**Calculated change in volume per atom, substitution energy and distance to the site's neighbours for titanium-doped crystals**

For 12 titanium-doped crystals, we calculated the change in volume per atom, substitution energy and distance to the site's neighbours with PBE in Quantum ESPRESSO 7.5, and the results are listed in the table.

\begin{tabular}{lrrrrr}
\hline
crystal & crystal structure & defect & change in volume (\%) & substitution energy (eV) & mean distance to neighbours (Å) \\
\hline
ZrTaC2 & P4/mmm & Ti-doped, −1.6\% biaxial strain in the (001) plane, cell of 32 atoms & -0.13 & -0.3 & 2.27 \\
YSc2N3 & C2/m & Ti-doped, cell of 24 atoms & -1.82 & 0.4 & 2.22 \\
Ta7Nb & Im-3m & Ti-doped, cell of 32 atoms & -0.23 & 0.1 & 2.87 \\
NbNiSi & half-Heusler & Ti-doped, cell of 24 atoms & -0.68 & -1.3 & 2.36 \\
WSiGe & I4mm & Ti-doped, cell of 27 atoms & 0.38 & -1.0 & 2.69 \\
ZrHfCN & P4/mmm & Ti-doped, cell of 32 atoms & -0.85 & 0.6 & 2.30 \\
ScNi2 & cubic Laves & Ti-doped, cell of 24 atoms & -1.11 & 0.6 & 2.86 \\
ZrMo2 & cubic Laves & Ti-doped, cell of 24 atoms & -0.93 & 0.5 & 3.16 \\
Nb4VC2N3 & P-6m2 & Ti-doped, cell of 40 atoms & 0.67 & -0.1 & 2.21 \\
VB2 & P6/mmm & Ti-doped, cell of 24 atoms & 1.10 & -0.9 & 2.32 \\
Sc2GaInN4 & I4/mmm & Ti-doped, cell of 32 atoms & 1.03 & -3.5 & 2.15 \\
NbCr2 & cubic Laves & Ti-doped, cell of 24 atoms & -0.48 & -0.4 & 2.89 \\
\hline
\end{tabular}

As a rule, the crystals with a higher substitution energy have a smaller change in volume per atom, though the rule is not strict. A counterexample is Ti-doped Nb4VC2N3, which has a higher substitution energy than Ti-doped NbNiSi (-0.1 eV against -1.3 eV) and still a change in volume per atom that is larger (0.67 % against -0.68 %). Here is a further case. Compare Ti-doped ZrHfCN, whose substitution energy is 0.6 eV, with Ti-doped YSc2N3, whose substitution energy is 0.4 eV. Although Ti-doped ZrHfCN has the higher substitution energy, its change in volume per atom of -0.85 % is larger than the -1.82 % found for Ti-doped YSc2N3.

For the defects, two conventions apply: they are neutral, and their energies are for exchange of atoms with the pure elements.